Table of ionisation energy, electron affinity and band gap for films that contain zinc

The table below covers 14 films that contain zinc. For each one it gives the ionisation energy, electron affinity and band gap as I computed them with HSE06@PBE in GPAW 26.7.0. I took the crystal structures from an earlier relaxation with PBE and did not relax them again.

```
crystal          crystal structure    film  ionisation energy (eV)  electron affinity (eV)  band gap (eV)
ZnCd2Te3(100)                I-4m2   9.1 Å                     5.7                   3.614            2.1
ZnBeTeS(11-20)                 R3m   5.9 Å                     6.0                   3.777            2.2
MgZn5O6(10-10)                P31m  14.8 Å                     7.7                   4.663            3.0
MgZnO2(010)                 Pmc2_1  11.4 Å                     7.8                   4.026            3.7
Zn2CdSe2S(010)                  Cm   6.1 Å                     6.4                   3.709            2.7
ZnS(11-20)                wurtzite   7.7 Å                     7.1                   3.305            3.8
K4ZnP2(11-20)                 R-3m  11.3 Å                     3.1                   1.995            1.2
MgZn2SeS2(100)               I-4m2   8.0 Å                     6.7                   3.425            3.3
ZnCdHgS3(11-20)               P3m1   4.1 Å                     6.6                   3.774            2.8
ZnTe(110)              zinc blende  19.7 Å                     5.6                   3.457            2.2
ZnCdO2(11-20)                 P3m1   5.2 Å                     7.1                   4.628            2.5
YZnAsO(100)                 P4/nmm   4.0 Å                     4.7                   2.980            1.7
Mg2ZnSi3N6(010)                 Cm   9.2 Å                     5.7                   3.046            2.7
Mg4ZnS5(100)                  C2/m  15.9 Å                     5.8                   3.426            2.3
```

The electron affinity ranges from 1.995 eV for K4ZnP2(11-20) up to 4.663 eV for MgZn5O6(10-10). Crystals with a higher ionisation energy mostly have a larger electron affinity as well, though not in every case.

One case that doesn't fit is ZnS(11-20) compared with ZnBeTeS(11-20). The ionisation energy of ZnS(11-20) is 7.1 eV and that of ZnBeTeS(11-20) is 6.0 eV, but the electron affinity of ZnS(11-20) (3.305 eV) is smaller than the 3.777 eV of ZnBeTeS(11-20). Another exception is MgZn2SeS2(100): its ionisation energy is higher than that of ZnCd2Te3(100) (6.7 eV against 5.7 eV), yet its electron affinity is smaller (3.425 eV against 3.614 eV). The 4 crystals that contain oxygen have a mean electron affinity of 4.074 eV, the others one of 3.353 eV.